Table of volume per atom and density for crystals that contain tellurium

I ran AM05 calculations in SIESTA for 15 crystals that contain tellurium, and the table collects their volume per atom and density. The mean atomic mass column comes from the chemical formula alone.

| crystal | volume per atom (Å³) | density (g/cm³) | mean atomic mass (u) |
|---|---|---|---|
| Pb2TeSe (R-3m) | 31.71 | 8.13 | 155.24 |
| Mg3Zn3Te2Se4 (Cm) | 26.53 | 4.38 | 70.01 |
| Zn2TeSe (R3m) | 26.06 | 5.37 | 84.33 |
| Cu2TeSe (P-6m2) | 18.59 | 7.45 | 83.42 |
| Pb2TeSe (P3m1) | 40.09 | 6.43 | 155.24 |
| Hg2TeS (P3m1) | 30.96 | 7.52 | 140.21 |
| In2TeS (P4/mmm) | 26.32 | 6.14 | 97.32 |
| CdHgTeS (P3m1) | 29.46 | 6.66 | 118.16 |
| SrAu4TeC (R3m) | 20.87 | 11.54 | 145.02 |
| AlGaIn2Te4 (I222) | 29.41 | 5.91 | 104.59 |
| ScTe (P6_3/mmc) | 24.67 | 5.81 | 86.28 |
| Zn2Be2Te3S (Cm) | 23.02 | 5.08 | 70.46 |
| SbTe3 (R3m) | 30.76 | 6.81 | 126.14 |
| Hg2TeSe (P-4m2) | 31.28 | 8.07 | 151.94 |
| ZnHg3TeSe2S (Pm) | 28.35 | 7.21 | 123.09 |

The highest density in the table belongs to SrAu4TeC (11.54 g/cm³), the lowest to Mg3Zn3Te2Se4 (4.38 g/cm³). I see a general tendency for a higher density to go with a higher mean atomic mass. Cu2TeSe does not fit the trend. Compared with Pb2TeSe (P3m1), its density is higher (7.45 g/cm³ against 6.43 g/cm³), while its mean atomic mass is lower (83.42 u against 155.24 u). Although the atoms of Pb2TeSe (P3m1) are heavier than those of Cu2TeSe, Pb2TeSe (P3m1) has the lower density, because its volume per atom is larger (40.09 Å³ against 18.59 Å³). Since density is mean atomic mass divided by volume per atom, this fully accounts for it. Cu2TeSe and Hg2TeS are close in density, at 7.45 g/cm³ and 7.52 g/cm³, yet their mean atomic masses are 83.42 u and 140.21 u.